# Crystals of space group P3m1: minimum direct gap and effective electron mass

For 15 crystals of space group P3m1, the minimum direct gap and effective electron mass below were computed with PBEsol using SIESTA. The column of mean atomic mass is taken from the formula alone.

| crystal | minimum direct gap (eV) | mean atomic mass (u) | electron mass (mₑ) |
|---|---|---|---|
| HgPb2S3 | 0.7 | 119 | 0.160 |
| Al2GaSb3 | 0.6 | 81 | 0.051 |
| Zn3HgSe2S2 | 0.9 | 77 | 0.093 |
| MgZn2HgS4 | 1.1 | 60 | 0.154 |
| Al2GaAs3 | 1.1 | 58 | 0.079 |
| Hf2Ge3SnO9 | 3.0 | 56 | 0.620 |
| Al2InAsP2 | 1.3 | 51 | 0.336 |
| YSc2In3N6 | 1.6 | 51 | 0.477 |
| YScInN3 | 2.0 | 48 | 0.448 |
| AlGaIn2N4 | 0.7 | 48 | 0.102 |
| GaB2As2P | 1.4 | 45 | 0.327 |
| ScAlInN3 | 2.2 | 38 | 0.514 |
| Al2GaP3 | 2.0 | 36 | 0.326 |
| Al2GaN3 | 3.1 | 28 | 0.375 |
| ZrSi3O8 | 5.0 | 25 | 0.796 |

The effective electron mass ranges from 0.051 mₑ for Al2GaSb3 to 0.796 mₑ for ZrSi3O8. In most pairs of crystals, the one with the larger effective electron mass also has the larger minimum direct gap. The trend fails for HgPb2S3 against Al2GaAs3. With the larger effective electron mass (0.160 mₑ against 0.079 mₑ), HgPb2S3 has the smaller minimum direct gap (0.7 eV against 1.1 eV).